For 11 single layers I have computed the band gap and effective hole mass with PBE, using VASP 6.6.1. The results are collected in the table below.

| crystal | band gap (eV) | hole mass (mₑ) |
|---|---|---|
| HfPtSe3S | 0.56 | 0.31 |
| LaSnSbTe4 | 0.69 | 0.29 |
| InSbSe3 | 0.70 | 0.39 |
| ZrHfTiSnS8 | 0.76 | 0.35 |
| ZrHfTiS6 | 0.77 | 0.22 |
| Ge6SnPbSe5S3 | 1.03 | 0.39 |
| Mg2SiSe6S | 1.39 | 0.58 |
| Mg2GeSe6S | 1.48 | 0.63 |
| SiPS3 | 1.52 | 0.71 |
| W3TeS5 | 1.66 | 0.47 |
| LiGaBr4 | 2.12 | 0.91 |

On the whole, crystals with a larger effective hole mass also have a larger band gap, although the rule is not without exceptions. A counterexample: HfPtSe3S (effective hole mass 0.31 mₑ, band gap 0.56 eV) and ZrHfTiS6 (effective hole mass 0.22 mₑ, band gap 0.77 eV). The effective hole mass of HfPtSe3S is larger, yet its band gap is smaller. If I take only the 3 crystals that contain hafnium, the mean effective hole mass comes to 0.29 mₑ. The remaining crystals give a mean of 0.55 mₑ. The largest effective hole mass in the table belongs to LiGaBr4 and the smallest to ZrHfTiS6.